# Results for crystals that contain platinum: volumes per atom

The table below lists the volumes per atom of 9 crystals that contain platinum, which I calculated with HISS in the unnamed code. The column with the mean atomic mass needs no calculation, since the formula already fixes it.

```
crystal         structure  mean atomic mass (u)  volume per atom (Å³)
PtSb2                Pa-3                   146                  22.3
Cd2Pt        antifluorite                   140                  21.8
Cd4CuPt            P4/mmm                   118                  21.3
PtSe2                Pa-3                   118                  19.1
PdPt3Si8             C2/m                    76                  15.6
Pd3PtSi8             C2/m                    62                  15.5
Ti4Ni3PtGe4         P-43m                    71                  15.2
Pd3PtSi4               Pm                    78                  14.6
Al6Cu3PtRu2        P4/mmm                    62                  13.3
```

If we sort the table by volume per atom, Al6Cu3PtRu2 comes at one end with 13.3 Å³ and PtSb2 at the other with 22.3 Å³. As a rough rule, the higher the mean atomic mass, the larger the volume per atom, with some exceptions. Not every pair fits. For Pd3PtSi4 and Pd3PtSi8 the mean atomic mass is 78 u and 62 u, the volume per atom 14.6 Å³ and 15.5 Å³, so Pd3PtSi4 has the smaller volume per atom in spite of its higher mean atomic mass.